The table below gives the calculated band gaps of 9 crystals of space group Ama2, obtained with PBEsol in GPAW. Before the calculations, the structures were relaxed using r2SCAN. The mean atomic mass column is derived from the formula and is not a result of the runs.

```
crystal	band gap (eV)	mean atomic mass (u)
SiO2	6.6	20.03
Sr2SnS4	2.5	60.31
BaMgTe2O7	2.2	48.08
BaMgSe2O7	0.6	39.23
BaMgS2O7	0.6	30.70
SiGe	0.4	50.36
ZrZnCu2Se4	0.2	74.95
ZnCuAgSnTe4	0.0	108.24
ZnCu2GeTe4	0.0	96.94
```

Of the crystals listed, 3 contain zinc. Their mean band gap is 0.1 eV, compared with 2.1 eV for the rest. The mean atomic mass generally runs against the band gap: where one is larger, the other is usually lower. One exception is Sr2SnS4, whose band gap of 2.5 eV is larger than the 0.6 eV of BaMgSe2O7, whilst its mean atomic mass, 60.31 u, is higher than 39.23 u.